# Computed volume per atom, Young's modulus, formation energy and bulk modulus of selected crystals that contain palladium

Using PET-OMAD-S as implemented in UPET 0.3.1, the volume per atom, Young's modulus, formation energy and bulk modulus of 14 crystals that contain palladium were calculated. The results are shown below.

| crystal | volume per atom (Å³) | Young's modulus (GPa) | formation energy (eV/atom) | bulk modulus (GPa) |
|---|---|---|---|---|
| CsKPdCl4 (Imma) | 32.38 | 18 | -1.424 | 12 |
| AuPdPb4 (I422) | 24.15 | 42 | -0.137 | 64 |
| PdPtSn8 (C222) | 23.44 | 57 | -0.313 | 65 |
| AuPdSnSb (P3m1) | 21.23 | 74 | -0.326 | 99 |
| PdPtSnBi (P-6m2) | 21.10 | 87 | -0.413 | 113 |
| Ag9Pd5 (P3m1) | 15.84 | 120 | 0.004 | 135 |
| InPd3 (Cu3Au type) | 15.64 | 117 | -0.454 | 157 |
| ZrPd2Si2 (I4/mmm) | 15.47 | 160 | -0.883 | 167 |
| PdPtSiGe (Pc) | 15.35 | 142 | -0.601 | 156 |
| Pd3PtSiGe3 (Imm2) | 15.13 | 104 | -0.484 | 147 |
| Pd5PtGe3 (Amm2) | 14.84 | 104 | -0.567 | 171 |
| Li4Ga2CdPd (R3m) | 14.79 | 70 | -0.420 | 57 |
| PdPt (P4/mmm) | 14.71 | 155 | -0.042 | 238 |
| Pd3Ir (Cu3Au type) | 14.31 | 249 | 0.133 | 226 |

Pd3Ir shows the highest Young's modulus in the table (249 GPa), while the lowest belongs to CsKPdCl4 (18 GPa). In general, the Young's modulus tends to be higher where the bulk modulus is higher, though not in every case. For Pd5PtGe3 (bulk modulus 171 GPa, Young's modulus 104 GPa) and PdPtSiGe (bulk modulus 156 GPa, Young's modulus 142 GPa), the tendency fails: the higher bulk modulus belongs to Pd5PtGe3, yet its Young's modulus is lower.